I have now computed effective electron mass, effective hole mass and band gap for 6 crystals of space group Pnma with LDA, running GPAW 26.7.0, and the results are collected in the following table. The starting point was a set of structures relaxed earlier with r2SCAN+D3(BJ). I list the mean atomic mass for reference. It comes from the chemical formula, not from the calculations.

```
crystal,electron mass (mₑ),mean atomic mass (u),hole mass (mₑ),band gap (eV)
In2SeS,0.091,85,0.16,0.43
HgSe,0.258,140,0.60,0.74
SbSCl,0.706,63,0.69,1.50
HgS,0.325,116,0.73,1.23
SbSBr,0.375,78,0.77,1.56
BiTeBr,0.254,139,1.80,1.11
```

I see a general tendency for a larger effective electron mass to go with a larger band gap. The trend fails for HgSe and BiTeBr. HgSe leads in effective electron mass, 0.258 mₑ to 0.254 mₑ, and yet its band gap of 0.74 eV is smaller than the 1.11 eV of BiTeBr. Among these results, In2SeS has the smallest effective electron mass (0.091 mₑ) and SbSCl the largest effective electron mass (0.706 mₑ).

Measured band gaps are usually larger than those calculated with LDA.